Calculated values of lattice parameter c, formation energy and mean nearest-neighbour distance are tabulated for 6 crystals of space group I4/mmm that contain oxygen. The method is PBE+D3(BJ) and the unnamed program. The mean atomic mass is fixed by the formula and is not an output of the calculations.

```
crystal,c (Å),formation energy (eV/atom),mean nearest-neighbour distance (Å),mean atomic mass (u)
Sr2CaCu2Bi2O8,30.97,-1.71,2.154,59.22
Sr2CaZn2Sb2O8,29.65,-1.80,2.138,47.84
Sr2CaCu2Sb2O8,30.76,-1.69,2.117,47.59
Sr2CdFe2Sb2O8,30.93,-1.54,2.110,51.39
Sr2CaFe2Sb2O8,30.76,-1.85,2.107,46.57
Sr2CaCu2As2O8,29.15,-1.57,2.051,41.35
```

The largest lattice parameter c belongs to Sr2CaCu2Bi2O8 (30.97 Å) and the smallest to Sr2CaCu2As2O8 (29.15 Å). The lattice parameter c and the mean atomic mass tend to rise together. Compare Sr2CaFe2Sb2O8 with Sr2CaZn2Sb2O8: the lattice parameter c is 30.76 Å and 29.65 Å respectively, so Sr2CaFe2Sb2O8 has the larger lattice parameter c, yet its mean atomic mass is lower (46.57 u against 47.84 u). In the series Sr2CaCu2As2O8 29.15 Å, Sr2CaCu2Sb2O8 30.76 Å, Sr2CaCu2Bi2O8 30.97 Å, only one element changes, going down a group, and the lattice parameter c rises at each step.